## Density, elastic constant C33 and shear modulus across crystals that contain bismuth

Here are calculated density, elastic constant C33 and shear modulus for 14 crystals that contain bismuth. The calculations were done with MACE-MPA-0 in MACE.

\begin{tabular}{lrrrr}
\hline
crystal & structure & density (g/cm³) & C33 (GPa) & shear modulus (GPa) \\
\hline
NiPdBi2 & P-3m1 & 11.30 & 115 & 30 \\
Li2VBiO6 & P4/m & 5.24 & 281 & 58 \\
Cu3BiTe4 & I-42m & 6.41 & 49 & 8 \\
ScAlBi2O6 & R-3 & 7.62 & 197 & 65 \\
KLiBi2O6 & R3 & 6.47 & 106 & 37 \\
SrMgCuBi2 & P3m1 & 6.55 & 56 & 6 \\
GaAu2BiO4 & P-3m1 & 9.86 & 255 & 19 \\
BaAgBi & P6\_3/mmc & 7.47 & 35 & 20 \\
AlFeBi2O6 & R3 & 8.02 & 165 & 48 \\
Zr5Bi3P & P6\_3/mcm & 9.31 & 149 & 65 \\
NiBi4 & P4/nbm & 10.72 & 45 & 10 \\
NaSn2BiO6 & R3 & 7.00 & 155 & 57 \\
LaScFeBiO6 & R3 & 6.77 & 112 & 53 \\
AuRhBi4 & I422 & 12.35 & 85 & 10 \\
\hline
\end{tabular}

As a rule, the higher the shear modulus, the higher the elastic constant C33, although the trend is not strict. One exception is LaScFeBiO6: its shear modulus is higher than that of GaAu2BiO4 (53 GPa against 19 GPa), yet its elastic constant C33 is lower (112 GPa against 255 GPa). The shear modulus hardly separates Li2VBiO6 (58 GPa) from NaSn2BiO6 (57 GPa). The elastic constant C33 does: 281 GPa against 155 GPa. Mean elastic constant C33: 182 GPa for the 7 crystals that contain oxygen, 76 GPa for all others. I can't tell from these calculations whether all of the crystals can be made. Some of them have so far only been described on paper.